In this example we computed the minimum optical phonon frequency, elastic constant C11, mean nearest-neighbour distance and elastic constant C44 of 20 crystals of space group P-6m2. Every calculation used PBE and was run in VASP.

| crystal | min. optical phonon at Γ (cm⁻¹) | C11 (GPa) | mean nearest-neighbour distance (Å) | C44 (GPa) |
|---|---|---|---|---|
| VWN2 | 202.3 | 659.84 | 2.13 | 184 |
| Nb3CN2 | 153.3 | 528.67 | 2.23 | 157 |
| ZrWC2 | 160.1 | 526.05 | 2.23 | 107 |
| Ta2SeC | 133.5 | 368.82 | 2.39 | 159 |
| TaInO2 | 37.5 | 269.47 | 2.21 | 22 |
| TiWSi2 | 157.9 | 220.79 | 2.59 | 134 |
| Sc2InCuO4 | 38.5 | 205.84 | 2.04 | 27 |
| GaInBi2O6 | 43.8 | 173.44 | 2.12 | 66 |
| Ni2SeS | 91.0 | 163.15 | 2.43 | 3 |
| CaZnO2 | -142.1 | 130.46 | 2.19 | 61 |
| AlGaIn2S6 | -122.3 | 107.91 | 2.46 | 38 |
| Y2Te2S | 40.3 | 74.50 | 2.91 | 11 |
| NaCuHg | 60.8 | 70.91 | 2.85 | 13 |
| BaLiBi | 61.9 | 57.14 | 3.14 | 14 |
| Sr2TlAsI2 | 29.9 | 37.58 | 3.35 | 12 |
| Y2MgTe4 | 30.1 | 36.35 | 2.88 | 7 |
| Rb3BrCl2 | 37.6 | 19.43 | 3.39 | 7 |
| Tl3I2Br | 19.6 | 17.45 | 3.48 | 8 |
| Cs3Br2Cl | 26.6 | 15.16 | 3.63 | 6 |
| Cs3IBr2 | 26.8 | 12.88 | 3.75 | 5 |

Looking down the minimum optical phonon frequency column, we found the largest value for VWN2 (202.3 cm⁻¹) and the smallest for CaZnO2 (-142.1 cm⁻¹). As a rule, a higher elastic constant C11 went along with a higher minimum optical phonon frequency in this table. The rule was a tendency, and it had exceptions.

The trend breaks for CaZnO2 and Rb3BrCl2. Although the elastic constant C11 of CaZnO2 is higher (130.46 GPa, compared with 19.43 GPa for Rb3BrCl2), the minimum optical phonon frequency of CaZnO2 is lower (-142.1 cm⁻¹, compared with 37.6 cm⁻¹). Among the crystals, 3 contain tungsten. Their mean minimum optical phonon frequency was 173.4 cm⁻¹, while the others had a mean minimum optical phonon frequency of 33.3 cm⁻¹. We listed imaginary frequencies as negative numbers in this table. Wherever one appeared, the structure was not stable in the form we had computed.